Calculations with SevenNet-0 in SevenNet gave the mean nearest-neighbour distance and surface energy of the 13 films with (11-20) faces listed here.

| crystal | crystal structure | film | mean nearest-neighbour distance (Å) | surface energy (J/m²) |
|---|---|---|---|---|
| CdPbTeSe(11-20) | R3m | 4.4 Å | 2.74 | 0.1 |
| In4CdSb4S(11-20) | R3m | 4.5 Å | 2.71 | 0.2 |
| ScAuGe(11-20) | P6_3mc | 8.7 Å | 2.63 | 0.9 |
| MgHgSe2(11-20) | R3m | 4.3 Å | 2.55 | 0.2 |
| CdHgS2(11-20) | P3m1 | 6.3 Å | 2.50 | 0.2 |
| Cu2TeSe(11-20) | P-6m2 | 10.1 Å | 2.49 | 0.1 |
| Al6NiCuPt2(11-20) | P3m1 | 4.1 Å | 2.49 | 1.2 |
| TaNbC2(11-20) | P-6m2 | 6.0 Å | 2.15 | 2.4 |
| BaTaSbO6(11-20) | P312 | 10.7 Å | 2.04 | 0.8 |
| CdSiSbN(11-20) | P3m1 | 7.8 Å | 2.02 | 0.3 |
| LiTaO3(11-20) | R3c | 10.4 Å | 1.91 | 1.1 |
| TaSi3C4(11-20) | P3m1 | 7.9 Å | 1.87 | 2.3 |
| MnB2(11-20) | P6/mmm | 7.5 Å | 1.87 | 1.9 |

The crystals with the larger mean nearest-neighbour distance generally had the lower surface energy. Not every crystal followed this tendency. ScAuGe(11-20), with a mean nearest-neighbour distance of 2.63 Å, had a larger mean nearest-neighbour distance than Cu2TeSe(11-20) (2.49 Å), yet its surface energy of 0.9 J/m² was higher than the 0.1 J/m² of Cu2TeSe(11-20). The tendency did not hold for Al6NiCuPt2(11-20) and CdSiSbN(11-20) either. Of the two, Al6NiCuPt2(11-20) had the larger mean nearest-neighbour distance (2.49 Å, against 2.02 Å for CdSiSbN(11-20)), and yet the surface energy of Al6NiCuPt2(11-20), 1.2 J/m², was higher than the 0.3 J/m² of CdSiSbN(11-20).